Calculated minimum direct gap and effective hole mass of crystals of four elements

The table lists the minimum direct gap and effective hole mass of 11 crystals of four elements, calculated with LDA in VASP 6.6.1.

```
crystal      structure  minimum direct gap (eV)  hole mass (mₑ)
MgZn4CdO6           R3                    0.909             0.5
TaNbAg2O6          R-3                    1.393             1.6
AlGa2InS6           R3                    1.210             0.6
Al3Ga5As5P3       P3m1                    0.890             0.2
La2YAlO6          C2/m                    4.248             1.3
Ti2SnPb3O9          Cm                    2.512             0.6
Y2ScGaN4          R-3m                    1.275             0.6
LaLuAl2O6        P-3m1                    3.901             1.7
Mg5CdTe3S3        P3m1                    0.717             0.3
Al4SbAs2P          R3m                    0.659             0.3
NaLaZr2O6           Cm                    3.485             1.4
```

Of the crystals listed, LaLuAl2O6 has the largest effective hole mass (1.7 mₑ) and Al3Ga5As5P3 the smallest (0.2 mₑ). Where the effective hole mass is larger, the minimum direct gap is usually larger too, although the relation is not strict. Compare TaNbAg2O6 and La2YAlO6: the effective hole mass is larger for TaNbAg2O6 (1.6 mₑ as opposed to 1.3 mₑ), yet the minimum direct gap of TaNbAg2O6 is smaller, at 1.393 eV against 4.248 eV. The 3 crystals that contain lanthanum have a mean effective hole mass of 1.5 mₑ. For the remainder the mean is 0.6 mₑ.